# A table of crystals that contain potassium with their minimum direct gap and mean nearest-neighbour distance

Below are 12 crystals that contain potassium. Their minimum direct gap and mean nearest-neighbour distance come from vdW-DF2 calculations carried out in SIESTA.

| crystal | minimum direct gap (eV) | mean nearest-neighbour distance (Å) |
|---|---|---|
| RbKMg2F6 (Fm-3m) | 6.7 | 2.236 |
| RbKCa2F6 (Fm-3m) | 6.0 | 2.446 |
| KCl (rock salt) | 4.9 | 3.162 |
| KClO3 (P2_1/m) | 4.7 | 1.822 |
| RbKZn2F6 (Fm-3m) | 4.0 | 2.278 |
| KBrO3 (P2_1/m) | 3.6 | 1.963 |
| RbKCd2F6 (Fm-3m) | 3.1 | 2.447 |
| K2O (antifluorite) | 2.1 | 2.823 |
| K5NaS3 (P-62m) | 1.1 | 3.008 |
| K5NaSe3 (P-62m) | 0.9 | 3.123 |
| K5NaTe3 (P-62m) | 0.8 | 3.323 |
| K3Sb (P6_3/mmc) | 0.3 | 3.567 |

Of all entries, K3Sb has the largest mean nearest-neighbour distance (3.567 Å) and KClO3 has the smallest (1.822 Å). The minimum direct gap and the mean nearest-neighbour distance tend to move in opposite directions: a larger minimum direct gap usually means a smaller mean nearest-neighbour distance. For KCl and RbKCd2F6, the minimum direct gap is 4.9 eV and 3.1 eV, and the mean nearest-neighbour distance is 3.162 Å and 2.447 Å. Here the crystal with the larger minimum direct gap has the larger mean nearest-neighbour distance, against the tendency. Replacing one element by the next one down its group raises the mean nearest-neighbour distance each time: K5NaS3 3.008 Å, K5NaSe3 3.123 Å, K5NaTe3 3.323 Å.